A table of maximum gap near the Fermi level and maximum atomic spin moment for point defects in crystals that contain selenium

For 8 point defects in crystals that contain selenium, the maximum gap near the Fermi level and maximum atomic spin moment were calculated with PBE+D3(BJ) using Quantum ESPRESSO, and the results are given below.

| crystal | crystal structure | defect | max. gap near the Fermi level (eV) | max. spin moment of an atom (μB) |
|---|---|---|---|---|
| SeO2 | Pmc2_1 | N-doped, cell of 24 atoms | 2.31 | 0.522 |
| SbSeI | Pnma | 12.5% Te | 0.84 | 0.356 |
| Hg3AsSe4I | P6_3mc | P-doped, cell of 36 atoms | 0.71 | 0.156 |
| Al2SeS | R3m | Al-on-S antisite, cell of 28 atoms | 0.57 | 0.083 |
| Sb2SeSI2 | Pmn2_1 | Si-doped, cell of 24 atoms | 0.52 | 0.212 |
| BiSeI | Pnma | Bi vacancy, cell of 23 atoms | 0.42 | 0.225 |
| Ga3In5Se5S3 | Cm | Se-on-In antisite (site 5 of 5), cell of 32 atoms | 0.34 | 0.301 |
| Sn2SeS3 | Pmc2_1 | P-doped, cell of 24 atoms | 0.26 | 0.246 |

The maximum atomic spin moment ranges from 0.083 μB for the Al-on-S antisite in Al2SeS to 0.522 μB for N-doped SeO2. Comparing the maximum atomic spin moment with the maximum gap near the Fermi level across the table reveals no clear pattern.